# A computational survey of surface energy, work function and mean nearest-neighbour distance in films with (10-10) faces

The table lists the surface energy, work function and mean nearest-neighbour distance of 9 films with (10-10) faces, calculated at the PBEsol level with CP2K.

<table>
<tr><th>crystal</th><th>crystal structure</th><th>film</th><th>surface energy (J/m²)</th><th>work function (eV)</th><th>mean nearest-neighbour distance (Å)</th></tr>
<tr><td>Sr(10-10)</td><td>hcp</td><td>10.8 Å</td><td>0.383</td><td>2.450</td><td>4.18</td></tr>
<tr><td>NiAs(10-10)</td><td>NiAs type</td><td>12.7 Å</td><td>1.050</td><td>4.758</td><td>2.40</td></tr>
<tr><td>RhPb(10-10)</td><td>P6/mmm</td><td>6.5 Å</td><td>1.200</td><td>4.148</td><td>2.74</td></tr>
<tr><td>WN(10-10)</td><td>wurtzite</td><td>5.0 Å</td><td>1.473</td><td>5.181</td><td>1.91</td></tr>
<tr><td>VP(10-10)</td><td>NiAs type</td><td>10.7 Å</td><td>1.959</td><td>4.998</td><td>2.34</td></tr>
<tr><td>NbN(10-10)</td><td>NiAs type</td><td>5.1 Å</td><td>2.525</td><td>3.480</td><td>2.13</td></tr>
<tr><td>Nb2CN(10-10)</td><td>P-3m1</td><td>10.4 Å</td><td>2.667</td><td>3.554</td><td>2.17</td></tr>
<tr><td>YAl2N3(10-10)</td><td>P-3m1</td><td>5.4 Å</td><td>2.962</td><td>4.678</td><td>1.90</td></tr>
<tr><td>WB2(10-10)</td><td>P6_3/mmc</td><td>7.6 Å</td><td>3.615</td><td>4.557</td><td>1.89</td></tr>
</table>

The mean nearest-neighbour distance ranges from 1.89 Å for WB2(10-10) to 4.18 Å for Sr(10-10). In general, the surface energy is lower where the mean nearest-neighbour distance is larger, although the relation is not strict. One departure from the trend concerns Nb2CN(10-10) and WN(10-10): the mean nearest-neighbour distance of Nb2CN(10-10) is larger (2.17 Å versus 1.91 Å), yet its surface energy (2.667 J/m²) is higher than that of WN(10-10) (1.473 J/m²). The mean nearest-neighbour distance of WN(10-10) (1.91 Å) is close to that of YAl2N3(10-10) (1.90 Å), whereas their surface energy values, 1.473 J/m² and 2.962 J/m², are distinctly different.